Notes on crystals that contain magnesium: band gap and mean nearest-neighbour distance

We consider 10 crystals that contain magnesium. Their band gap and mean nearest-neighbour distance were computed in SIESTA at the LDA level and are listed below.

```
crystal,structure,band gap (eV),mean nearest-neighbour distance (Å)
Mg2SnPBr3,P4/mmm,0.000,2.7721
MgIn4CdTe8,F-43m,0.000,2.8406
Mg2Cd2TeS3,Pmmm,0.000,2.6643
MgSnSb2,R3m,0.000,2.7683
Mg2PBr,R3m,0.329,2.4896
MgGeO2,Amm2,0.993,1.9902
K4Mg4Sb3As,I4mm,1.243,3.0171
Li2MgNb2O7,I4/mmm,1.378,2.0015
MgC2,rutile,2.121,1.5593
MgZn2C3N6,C2/m,2.231,1.4703
```

Among these crystals, the mean nearest-neighbour distance of K4Mg4Sb3As is largest, namely 3.0171 Å. That of MgZn2C3N6 is smallest, namely 1.4703 Å. Crystals with a larger band gap tend to have a smaller mean nearest-neighbour distance. The rule is not strict. K4Mg4Sb3As is an exception. Its band gap is larger than that of Mg2Cd2TeS3 (1.243 eV against 0.000 eV). Yet its mean nearest-neighbour distance, 3.0171 Å, is larger than that of Mg2Cd2TeS3, 2.6643 Å.